Sheets that contain titanium compared by density of states near the Fermi level and mean nearest-neighbour distance

Here are 6 sheets that contain titanium with their density of states near the Fermi level and mean nearest-neighbour distance, all calculated with optB88-vdW in CP2K.

\begin{tabular}{lrrr}
\hline
crystal & form & DOS within 0.2 eV of the Fermi level (states/eV per atom) & mean nearest-neighbour distance (Å) \\
\hline
TiWSe4 & single layer & 0.515 & 2.56 \\
TiSe2 & 5 layers & 0.299 & 2.57 \\
TiSeS & single layer & 0.215 & 2.47 \\
HfTiTe4 & single layer & 0.372 & 2.83 \\
TiTaSnS6 & single layer & 0.200 & 2.42 \\
TiTaSnSe6 & single layer & 0.223 & 2.56 \\
\hline
\end{tabular}

Crystals with a larger mean nearest-neighbour distance mostly have a higher density of states near the Fermi level as well, though not without exception. TiSe2 and TiWSe4 go against this: TiSe2 has the larger mean nearest-neighbour distance (2.57 Å against 2.56 Å), yet its density of states near the Fermi level is lower, 0.299 states/eV per atom against 0.515 states/eV per atom.

The density of states near the Fermi level ranges from 0.200 states/eV per atom for TiTaSnS6 up to 0.515 states/eV per atom for TiWSe4. Compare TiWSe4 and TiSe2. Their mean nearest-neighbour distance is nearly equal, 2.56 Å against 2.57 Å, yet the density of states near the Fermi level is 0.515 states/eV per atom for the one and 0.299 states/eV per atom for the other.